For 12 crystals of three elements, we calculated the transverse speed of sound, Young's modulus and Poisson's ratio with PET-OMat-S, using UPET. The results are collected in the following table.

| crystal | transverse speed of sound (km/s) | Young's modulus (GPa) | Poisson's ratio |
|---|---|---|---|
| Si3Sn3N8 (R3) | 3.9 | 208.88 | 0.30 |
| Li18Si5Ge3 (P3m1) | 3.7 | 67.36 | 0.20 |
| Fe5SnN6 (C2/m) | 3.1 | 185.52 | 0.36 |
| BaGa2B2 (I4/mmm) | 2.7 | 100.21 | 0.23 |
| NiCuRu2 (Cm) | 2.7 | 204.75 | 0.35 |
| CoPtSi2 (P4mm) | 2.6 | 181.62 | 0.34 |
| Nb2CrMo3 (R-3m) | 2.2 | 119.64 | 0.40 |
| CaZrCo10 (P6/mmm) | 2.1 | 89.88 | 0.39 |
| TiTaAg2 (P4/mmm) | 2.0 | 113.37 | 0.35 |
| Li6VBr8 (Fm-3m) | 1.9 | 33.74 | 0.25 |
| LiMgSn (half-Heusler) | 1.8 | 33.15 | 0.37 |
| K6ZnTe4 (P6_3mc) | 1.5 | 18.30 | 0.30 |

On the whole, a higher transverse speed of sound tends to come with a higher Young's modulus. An exception: Li18Si5Ge3 has a transverse speed of sound of 3.7 km/s and CoPtSi2 one of 2.6 km/s, so the transverse speed of sound of Li18Si5Ge3 is higher. Even so, the Young's modulus of Li18Si5Ge3 (67.36 GPa) is lower than that of CoPtSi2 (181.62 GPa). Of all crystals here, K6ZnTe4 comes out with the lowest Young's modulus, 18.30 GPa. At the other end is Si3Sn3N8, with 208.88 GPa.